The table lists the Debye temperature, Poisson's ratio and volume per atom of 6 crystals that contain bismuth, all calculated with vdW-DF-C09 in SIESTA.

| crystal | structure | elastic Debye temperature (K) | Poisson's ratio | volume per atom (Å³) |
|---|---|---|---|---|
| BiSb | R3m | 160.7 | 0.28 | 33.10 |
| ZnNiBi2 | P-3m1 | 215.3 | 0.31 | 21.55 |
| NiRuBi2 | P-3m1 | 232.8 | 0.33 | 20.19 |
| ScAlBi2O6 | R3 | 390.4 | 0.33 | 13.21 |
| TaPb2BiO6 | Pmna | 288.0 | 0.34 | 15.24 |
| NiAuBi2 | P-3m1 | 175.1 | 0.37 | 22.43 |

No crystal in the table exceeds BiSb in volume per atom (33.10 Å³), and none falls below ScAlBi2O6 (13.21 Å³). The order by Debye temperature is the order by volume per atom reversed, with no exception.